Calculated maximum atomic spin moments of crystals that contain chromium

Calculations with rSCAN in VASP gave the maximum atomic spin moments of 6 crystals that contain chromium. The table below shows the results. The calculations used structures relaxed beforehand with LDA. The column for mean atomic mass is taken from the formula of each crystal. It is not a calculated result.

```
crystal        structure  mean atomic mass (u)  max. spin moment of an atom (μB)
ScMn2CrN          P4/mmm                 44.17                              2.29
MnCrGa2          Heusler                 61.59                              2.50
Mn2CrAlN          P4/mmm                 40.57                              2.51
CrAgTeS              R3m                 79.88                              3.06
Cr3Ag3Te3Se2S         Cm                 87.70                              3.11
CrAgTeSe             R3m                 91.61                              3.14
```

Among these crystals, the maximum atomic spin moment is largest for CrAgTeSe and smallest for ScMn2CrN. The values are 3.14 μB and 2.29 μB. Crystals with a larger maximum atomic spin moment mostly have a higher mean atomic mass as well. Mn2CrAlN and ScMn2CrN are an exception. Mn2CrAlN has the larger maximum atomic spin moment (2.51 μB against 2.29 μB). Yet its mean atomic mass is lower, at 40.57 u against 44.17 u. A similar maximum atomic spin moment does not mean a similar mean atomic mass. MnCrGa2 and Mn2CrAlN have a maximum atomic spin moment of 2.50 μB and 2.51 μB, but a mean atomic mass of 61.59 u and 40.57 u.